**Crystals that contain tin: band gap and effective electron mass**

For 8 crystals that contain tin, the table lists band gap and effective electron mass as calculated at the PBE level in GPAW. I took the structures from an earlier relaxation at the PBEsol level.

```
crystal    structure  band gap (eV)  electron mass (mₑ)
Li8SnO6       P6_3cm          2.427               0.603
ZnCdSn2O6         R3          1.309               0.183
BaSn2PbO6       Amm2          1.165               0.239
Hf2SiSnO8      I-4m2          3.589               0.565
Si2SnO6         C222          3.345               0.627
Na2SnSe3         P-1          1.149               0.232
HfSnO4         P-4m2          1.974               0.296
GeSnS4           I-4          2.112               0.369
```

On the whole, the band gap rises with the effective electron mass, though not for every pair. The tendency does not hold for Li8SnO6 and Hf2SiSnO8. Although Li8SnO6 has the larger effective electron mass, 0.603 mₑ compared with 0.565 mₑ, its band gap of 2.427 eV is smaller than the 3.589 eV of Hf2SiSnO8.

Calculations of this kind do not show whether all of these crystals can be made, and some of them exist only on paper.